Calculations with PBE in SIESTA gave formation energy and density of states near the Fermi level for 17 crystals that contain tantalum. The results are listed below. The mean atomic mass is not a calculated result. It follows from the formula.

```
crystal             formation energy (eV/atom)  mean atomic mass (u)  DOS within 0.2 eV of the Fermi level (states/eV per atom)
TaNb2C3 (P-6m2)                        −0.2306                 67.13                                                       0.84
TaMoN2 (P-3m1)                         −0.8667                 76.23                                                       0.40
TiTa3VC5 (I4mm)                        −0.7061                 70.17                                                       0.40
SrMgTa2N4 (I-4m2)                      −0.9317                 66.23                                                       0.35
Hf2Ta2CN3 (P-6m2)                      −1.2959                 96.61                                                       0.33
Ba2TaNbO6 (P4/mmm)                     −2.9931                 64.45                                                       0.24
TiTaNbC3 (Imm2)                        −0.8034                 59.63                                                       0.32
Ba2TaSbO6 (P4/mmm)                     −2.5286                 67.34                                                       0.09
MgTaOs2C4 (P4mm)                        0.5089                 79.22                                                       0.30
Sr2TaBiO6 (P4/mmm)                     −2.3640                 66.12                                                       0.09
TiTaMo2 (P4/mmm)                       −0.1031                105.18                                                       1.27
Ti2TaC3 (P-3m1)                        −0.8996                 52.12                                                       0.26
Ta3Ge3SnC (Cm)                          0.0768                111.43                                                       0.41
ZrTaPb2O6 (P4/mmm)                     −2.3799                 78.26                                                       0.33
Na2TaZnO4 (P-6m2)                      −1.8495                 44.54                                                       0.13
Ta2NbSi6 (C2/m)                        −0.4451                 69.26                                                       0.29
Hf3TaNbMn (R3m)                         0.1745                144.04                                                       0.85
```

The formation energy is highest for MgTaOs2C4 (0.5089 eV/atom) and lowest for Ba2TaNbO6 (−2.9931 eV/atom). Sorted by formation energy, the crystals show a mostly rising density of states near the Fermi level. A crystal with a higher formation energy usually has a higher density of states near the Fermi level. Compare MgTaOs2C4 and TaMoN2. For MgTaOs2C4, the formation energy is 0.5089 eV/atom, for TaMoN2 it is −0.8667 eV/atom. So the formation energy of MgTaOs2C4 is higher. But the density of states near the Fermi level of MgTaOs2C4, 0.30 states/eV per atom, is lower than that of TaMoN2, 0.40 states/eV per atom. The crystals that contain oxygen number 5. Their formation energy is −2.4230 eV/atom on average, against −0.4602 eV/atom for the others.